# Calculated volume per atom and density of crystals that contain arsenic

I calculated the volume per atom and density of 13 crystals that contain arsenic with PBE, using GPAW 26.7.0, and collected the results in the table below. The mean atomic mass follows from the chemical formula alone, so it is not a computed result.

| crystal | volume per atom (Å³) | density (g/cm³) | mean atomic mass (u) |
|---|---|---|---|
| Na4Ag2SbAs (Amm2) | 25.2 | 4.157 | 63 |
| Ga3AsP2 (Imm2) | 22.2 | 4.323 | 58 |
| Be2Ge2As3P (Pm) | 19.8 | 4.395 | 52 |
| KZn4AsO3 (P-6m2) | 17.0 | 4.598 | 47 |
| Al2InAs2N (I-4m2) | 19.6 | 4.685 | 55 |
| AlGa5As6 (P3m1) | 23.9 | 4.776 | 69 |
| LiFeAs (P4/nmm) | 14.7 | 5.192 | 46 |
| Ga3In3SbAs5 (Pm) | 27.6 | 5.255 | 87 |
| GaIn2SbAs2 (P3m1) | 29.6 | 5.337 | 95 |
| BaAgAs (P6_3/mmc) | 28.5 | 6.216 | 107 |
| Ru2AsP (Pmc2_1) | 14.7 | 8.679 | 77 |
| TaNbAsP (P3m1) | 16.8 | 9.387 | 95 |
| TaMo3As4 (Cmc2_1) | 16.8 | 9.470 | 96 |

Of all the crystals here, TaMo3As4 has the highest density (9.470 g/cm³) and Na4Ag2SbAs the lowest density (4.157 g/cm³). Most crystals with a higher density also come out with a higher mean atomic mass. LiFeAs has a higher density than Na4Ag2SbAs (5.192 g/cm³ against 4.157 g/cm³), yet its mean atomic mass is lower (46 u against 63 u). Compared with LiFeAs, Na4Ag2SbAs is less dense although its atoms are heavier. Density equals the mean atomic mass divided by the volume per atom, and the volume per atom of Na4Ag2SbAs is 25.2 Å³, against 14.7 Å³ for LiFeAs. That explains it. The density hardly differs between LiFeAs and Ga3In3SbAs5, at 5.192 g/cm³ and 5.255 g/cm³, yet the mean atomic mass is 46 u for LiFeAs and 87 u for Ga3In3SbAs5.